## Computed surface energy, work function and mean nearest-neighbour distance of films that contain germanium

The table below lists surface energy, work function and mean nearest-neighbour distance for 15 films that contain germanium, all calculated with PBEsol in GPAW.

```
crystal         crystal structure    film  surface energy (J/m²)  work function (eV)  mean nearest-neighbour distance (Å)
GeC5(11-20)                  P3m1   6.9 Å                    1.2                 5.0                               1.5564
GeC(001)                rock salt  15.2 Å                    0.9                 4.6                               2.1528
CoNiSiGe(010)              Pmc2_1  11.6 Å                    2.3                 4.4                               2.2679
NiGe(001)                    Pnma   5.7 Å                    1.6                 4.4                               2.3180
NiRuGe2(001)                 P2_1   4.7 Å                    1.3                 4.8                               2.4161
Mn3Ge(110)                  Fm-3m   8.0 Å                    2.6                 4.7                               2.4215
PtIrGe2(100)               Pmn2_1   7.4 Å                    1.8                 4.8                               2.4360
RhGe(001)                   P2_13   4.8 Å                    1.3                 4.6                               2.4655
Ba2Ni5Ge4(100)               C2/m  16.2 Å                    1.1                 3.0                               2.4823
LaCu2Ge2(100)              I4/mmm   4.2 Å                    1.4                 4.0                               2.5292
W2Si3Ge(010)                 Cmmm  11.9 Å                    2.4                 4.5                               2.5724
ZrSiGe(001)                  C2/c  11.3 Å                    1.8                 3.6                               2.6161
YAuGe(11-20)               P6_3mc   8.8 Å                    1.5                 3.9                               2.6650
SiGeSn2(010)                   Cm   5.5 Å                    0.4                 4.3                               2.7136
Sr2Ge(010)                   Pnma   5.1 Å                    0.5                 2.2                               3.0511
```

In most cases a larger work function goes along with a smaller mean nearest-neighbour distance. PtIrGe2(100) and CoNiSiGe(010) are a case where it does not hold. PtIrGe2(100) has 4.8 eV for work function and CoNiSiGe(010) has 4.4 eV, yet the mean nearest-neighbour distance of PtIrGe2(100) is larger, at 2.4360 Å against 2.2679 Å. The work function is largest for GeC5(11-20), at 5.0 eV, and smallest for Sr2Ge(010), at 2.2 eV.